Density of states near the Fermi level and work function for a set of films that contain oxygen

The table below lists the calculated density of states near the Fermi level and work function of 14 films that contain oxygen, obtained with PBE in VASP. Structural relaxation was not part of these runs: it had been done before with PBEsol.

```
crystal            crystal structure                     film  DOS within 0.2 eV of the Fermi level (states/eV per atom)  work function (eV)
RhO2(100)                     rutile                    4.5 Å                                                        1.1                 6.2
Ti2O3(0001)                     R-3c                    9.3 Å                                                        1.0                 3.2
Zr6CN2O(0001)                      –   10 Å, O at the surface                                                        0.8                 4.1
Fe2O3(0001)                     R-3c                    8.8 Å                                                        0.8                 3.8
IrO2(001)                          –  10 Å, Ir at the surface                                                        0.7                 4.9
V5S2O8(100)                        –   11 Å, S at the surface                                                        0.5                 5.8
Cr2SeO3(100)                       –   9 Å, Se at the surface                                                        0.4                 5.3
WO2(110)                           –   10 Å, O at the surface                                                        0.4                 4.8
VO2(001)                    P4_2/mnm                    4.2 Å                                                        0.3                 4.8
Mg3NiO4(10-10)                     –  12 Å, Ni at the surface                                                        0.3                 5.5
LiNb2O5(010)                    Pmmn                   12.1 Å                                                        0.2                 3.4
Ge5Te2O8(100)                      –  11 Å, Te at the surface                                                        0.2                 5.4
Sb2PClO(100)                  P4/nmm                    5.8 Å                                                        0.2                 4.3
Hf3Sn3Se2O10(010)                  –  10 Å, Se at the surface                                                        0.1                 4.3
```

Within this table, work function and density of states near the Fermi level show no clear relation. At the top of the range stands RhO2(100), with a density of states near the Fermi level of 1.1 states/eV per atom. At the bottom stands Hf3Sn3Se2O10(010), with 0.1 states/eV per atom.